Given: the surface energy, band gap and electron affinity of 13 films with (100) faces that contain antimony, as calculated with r2SCAN in GPAW.

```
crystal,crystal structure,film,surface energy (J/m²),band gap (eV),electron affinity (eV)
GaIn2Sb3(100),Imm2,4.5 Å,0.39,1.261,3.759
In5Sb3P2(100),Imm2,8.9 Å,0.49,1.283,3.749
Ga2InSbAs2(100),Imm2,4.2 Å,0.45,1.580,3.689
Ga3In2Sb5(100),Imm2,4.4 Å,0.42,1.255,3.812
KCdSb(100),P4/nmm,19.2 Å,0.36,0.527,2.819
AlIn2SbAs2(100),Imm2,8.7 Å,0.55,1.272,3.827
Al2GaSb2As(100),Imm2,4.3 Å,0.53,1.828,3.635
Al2InSb3(100),I-4m2,6.7 Å,0.60,0.292,4.701
Ga3Sb2As(100),I-4m2,8.5 Å,0.58,0.726,4.079
MgSb2O6(100),P4_2/mnm,9.5 Å,1.49,2.382,6.209
AlIn2Sb3(100),I-4m2,4.6 Å,0.42,1.338,3.745
GaIn2SbAs2(100),Imm2,8.6 Å,0.55,1.274,3.827
NaSbO3(100),Pnma,5.5 Å,1.21,1.899,4.469
```

Where the surface energy is higher, the electron affinity tends to be larger as well. An exception: Al2GaSb2As(100) has a higher surface energy than GaIn2Sb3(100) (0.53 J/m² against 0.39 J/m²), and still its electron affinity of 3.635 eV is smaller than that of GaIn2Sb3(100), 3.759 eV. Compare In5Sb3P2(100) with Ga3In2Sb5(100) as well. The surface energy of In5Sb3P2(100) is higher (0.49 J/m² versus 0.42 J/m²), while its electron affinity is smaller (3.749 eV versus 3.812 eV), which is another exception. Of these, MgSb2O6(100) has the largest electron affinity (6.209 eV) and KCdSb(100) the smallest electron affinity (2.819 eV).